Using the unnamed code, the substitution energy and distance to the site's neighbours of 10 carbon-doped crystals that contain phosphorus were calculated with PBE. The results are set out in the table below.

```
crystal,crystal structure,defect,substitution energy (eV),mean distance to neighbours (Å)
AlGa2AsP2,P3m1,"C-doped, cell of 24 atoms",2.30,2.0358
TiZn3AgP4,P-43m,"C-doped, cell of 36 atoms",2.74,2.1097
TiPN3,Amm2,"C-doped, cell of 30 atoms",3.38,1.7087
Ga3As2P,P3m1,"C-doped, +0.5% biaxial strain in the (0001) plane, cell of 24 atoms",3.07,2.0974
Nb2AsP,Imm2,"C-doped, cell of 36 atoms",2.16,2.4253
SiP,–,"C-doped, sheet, cell of 36 atoms",1.68,1.8506
Al2Ga2AsPN2,P2,"C-doped, cell of 32 atoms",1.51,1.9897
Ga2AsP,C2,"C-doped, cell of 36 atoms",2.70,2.0540
TaWMoP3,P3m1,"C-doped, cell of 24 atoms",1.73,2.3669
AlGa2PN2,P3m1,"C-doped, cell of 36 atoms",0.81,1.9965
```

Looking down the column for distance to the site's neighbours, we find the largest value for C-doped Nb2AsP (2.4253 Å) and the smallest for C-doped TiPN3 (1.7087 Å). The substitution energy and the distance to the site's neighbours of these crystals do not appear to be related in any clear way. Averaged over the 3 crystals that contain nitrogen, the distance to the site's neighbours is 1.8983 Å. Over the remaining crystals it is 2.1342 Å.